**Overview of transverse speed of sound and mean nearest-neighbour distance in crystals that contain magnesium**

The table below lists the transverse speed of sound and mean nearest-neighbour distance of 9 crystals that contain magnesium, all calculated with PBEsol in VASP 6.6.1.

| crystal | structure | transverse speed of sound (km/s) | mean nearest-neighbour distance (Å) |
|---|---|---|---|
| Mg2InAgSe4 | I-42m | 1.8 | 2.58 |
| MgCdO2 | R3m | 2.4 | 2.02 |
| Mg3Zn2CdS6 | C2 | 2.6 | 2.40 |
| Mg5HgO6 | P4/mmm | 3.6 | 2.09 |
| YMg | P-6m2 | 2.1 | 3.30 |
| Mg4TiN4 | P-43m | 5.1 | 2.07 |
| Mg2TeSe | I-42d | 1.9 | 2.63 |
| Mg2SeS | P-4m2 | 2.5 | 2.49 |
| LiMgPtSn | F-43m | 2.3 | 2.78 |

Broadly speaking, crystals whose mean nearest-neighbour distance is larger mostly have a lower transverse speed of sound. Comparing Mg3Zn2CdS6 and MgCdO2 shows an exception. The mean nearest-neighbour distance is larger for Mg3Zn2CdS6 (2.40 Å) than for MgCdO2 (2.02 Å). The transverse speed of sound, however, is higher for Mg3Zn2CdS6 (2.6 km/s) than for MgCdO2 (2.4 km/s). The mean nearest-neighbour distance of Mg5HgO6 and of Mg4TiN4 is nearly identical, at 2.09 Å and 2.07 Å, yet the transverse speed of sound is 3.6 km/s for Mg5HgO6 and 5.1 km/s for Mg4TiN4. Of all the entries, YMg comes out with the largest mean nearest-neighbour distance (3.30 Å) and MgCdO2 with the smallest mean nearest-neighbour distance (2.02 Å).